Table of mean nearest-neighbour distance and density for crystals that contain antimony

The table lists the mean nearest-neighbour distance and density of 7 crystals that contain antimony, calculated with LDA+U in VASP. The mean atomic mass requires no calculation of the crystal. It follows from the formula alone.

```
crystal    structure  mean atomic mass (u)  mean nearest-neighbour distance (Å)  density (g/cm³)
GdSb       rock salt                139.50                                3.063             8.06
ScPb2SbO6       Amm2                 67.71                                2.065             8.59
TaPbSbO6       F-43m                 67.32                                2.050             8.35
SrTaSbO6       F-43m                 54.04                                2.046             6.74
CaTaSbO6       F-43m                 48.75                                2.035             6.18
TaCdSbO6       F-43m                 56.79                                2.032             7.22
TaZnSbO6       F-43m                 51.56                                2.024             6.64
```

The mean atomic mass and the density mostly rise together: crystals with a higher mean atomic mass usually show a higher density. The tendency does not hold for GdSb and ScPb2SbO6. Although GdSb has a higher mean atomic mass (139.50 u, compared with 67.71 u), its density is lower: 8.06 g/cm³ against 8.59 g/cm³. Since density is mean atomic mass over volume per atom, GdSb can fall below ScPb2SbO6 in density despite its heavier atoms. Its atoms occupy more room, at 28.7 Å³ compared with 13.1 Å³. Of the crystals in the table, ScPb2SbO6 has the highest density, 8.59 g/cm³, and CaTaSbO6 the lowest density, 6.18 g/cm³.